What follows is a table of 16 films with (11-20) faces. The ionisation energy, minimum direct gap and electron affinity given for each were calculated in VASP 6.6.1 with LAK. All crystal structures were first relaxed with a different method, namely PBEsol, and then used in these calculations.

| crystal | crystal structure | film | ionisation energy (eV) | minimum direct gap (eV) | electron affinity (eV) |
|---|---|---|---|---|---|
| AlN(11-20) | wurtzite | 9.3 Å | 6.12 | 3.6 | 2.570 |
| Cs2BrCl(11-20) | R-3m | 5.0 Å | 5.87 | 4.8 | 1.044 |
| Ga4InP5(11-20) | R3m | 3.9 Å | 5.86 | 2.4 | 3.611 |
| Cd5Te2SeS2(11-20) | R3m | 8.7 Å | 5.81 | 1.9 | 3.877 |
| MgO(11-20) | P6_3/mmc | 8.7 Å | 5.64 | 3.6 | 2.076 |
| Al2PN(11-20) | P3m1 | 6.9 Å | 5.60 | 2.2 | 3.408 |
| GaIn4As2P3(11-20) | R3m | 4.2 Å | 5.56 | 2.2 | 3.532 |
| InN(11-20) | wurtzite | 8.8 Å | 5.55 | 0.8 | 4.828 |
| Mg2ZnCdS4(11-20) | R-3m | 9.2 Å | 5.36 | 1.5 | 3.971 |
| Ge2SnS3(11-20) | P3m1 | 3.8 Å | 5.10 | 1.7 | 3.640 |
| GaIn4SbAs4(11-20) | R3m | 8.6 Å | 5.08 | 1.3 | 3.757 |
| ScTlSe2(11-20) | R-3m | 7.8 Å | 5.02 | 1.9 | 3.379 |
| Si3Sn(11-20) | P3m1 | 8.0 Å, H-capped | 4.98 | 2.4 | 2.940 |
| CdPbTeSe(11-20) | P3m1 | 11.6 Å | 4.97 | 1.8 | 3.462 |
| LiCoO2(11-20) | R-3m | 8.4 Å | 4.88 | 0.6 | 4.353 |
| Pb2SeS(11-20) | R-3m | 8.5 Å | 4.82 | 1.7 | 3.204 |

Crystals with a higher ionisation energy tend to have a larger minimum direct gap as well, though the rule is not without exceptions. Compare InN(11-20) with Si3Sn(11-20). The ionisation energy is 5.55 eV for InN(11-20) and 4.98 eV for Si3Sn(11-20), so that of InN(11-20) is higher. Even so, the minimum direct gap of InN(11-20), 0.8 eV, is smaller than that of Si3Sn(11-20), 2.4 eV.

Of all the crystals in the table, AlN(11-20) has the highest ionisation energy, 6.12 eV, and Pb2SeS(11-20) the lowest, 4.82 eV. Cs2BrCl(11-20) and Ga4InP5(11-20) have nearly the same ionisation energy, 5.87 eV and 5.86 eV, but clearly different minimum direct gap: 4.8 eV for Cs2BrCl(11-20) and 2.4 eV for Ga4InP5(11-20). Among the 3 crystals that contain nitrogen, the mean ionisation energy is 5.76 eV. The remaining crystals have a mean of 5.30 eV.